## Computed volume per atom and density of crystals of space group C2/c

Below are the volume per atom and density of 15 crystals of space group C2/c. These were computed, not measured. We used MACE-MPA-0+D3(BJ) as run in MACE. The mean atomic mass came from the formula alone, not from the calculations.

| crystal | mean atomic mass (u) | volume per atom (Å³) | density (g/cm³) |
|---|---|---|---|
| MgSiO3 | 20 | 10.9 | 3.064 |
| MgZnSi2O6 | 24 | 11.1 | 3.626 |
| CaMgSi2O6 | 22 | 11.1 | 3.242 |
| ScTaO4 | 48 | 11.1 | 7.227 |
| Ta2O5 | 63 | 12.1 | 8.675 |
| YNbO4 | 41 | 12.6 | 5.402 |
| Y2InN3 | 56 | 13.8 | 6.692 |
| NaNbO3 | 33 | 14.0 | 3.881 |
| NiP2 | 40 | 14.1 | 4.720 |
| BaSrZrHfO6 | 59 | 14.4 | 6.799 |
| Y2ZrO5 | 44 | 14.5 | 4.993 |
| AuSbO4 | 64 | 16.9 | 6.261 |
| Zr3HfS8 | 59 | 20.1 | 4.875 |
| Zr3HfSe8 | 90 | 23.1 | 6.495 |
| Cd2P3I | 74 | 23.6 | 5.221 |

Cd2P3I had the largest volume per atom in the table, 23.6 Å³. MgSiO3 had the smallest, 10.9 Å³. Mean atomic mass and volume per atom tended to rise together. A higher mean atomic mass usually came with a larger volume per atom. An exception appeared with Ta2O5. Its mean atomic mass of 63 u exceeded the 44 u of Y2ZrO5. Its volume per atom of 12.1 Å³ was nonetheless smaller than that of Y2ZrO5, which was 14.5 Å³. Among the crystals that contain oxygen, 10 in all, the volume per atom averaged 12.9 Å³. The remaining crystals averaged 18.9 Å³.

Whether each crystal can be made was not settled by these calculations. Some are paper crystals only.